Computed maximum atomic spin moment and volume per atom: crystals that contain chromium

In this example we computed the maximum atomic spin moment and volume per atom of 10 crystals that contain chromium. Every calculation used PBE+U and was run in VASP 6.6.1. A calculation of this kind could not tell us whether all of these crystals can be made. Several of them exist only on paper.

```
crystal              max. spin moment of an atom (μB)  volume per atom (Å³)
V4Cr2O9F3 (Amm2)                                 2.98                 10.83
RbK2CrF7 (P4/mbm)                                2.00                 17.14
Sr2MnCrO5 (Ima2)                                 4.08                 14.26
CrCo4SiO8 (C2)                                   2.70                 10.26
Mg3CrO5 (P4/nmm)                                 2.00                 11.53
MnCr2NiO6 (R3)                                   3.45                 10.11
Ca3MnCr2O8 (P2_1)                                3.23                 12.08
Na2Cr2SnO6 (C2/m)                                2.98                 12.45
V2Mn2CrO8 (Cmce)                                 4.58                 12.44
SrCr2Mo2O9 (I4/mmm)                              3.41                 14.14
```

We also compared the maximum atomic spin moment with the volume per atom, but in this table the two showed no clear relation. It was also useful to average by group. For the 4 crystals that contain manganese, the mean maximum atomic spin moment came to 3.83 μB, compared with 2.68 μB for the remaining crystals.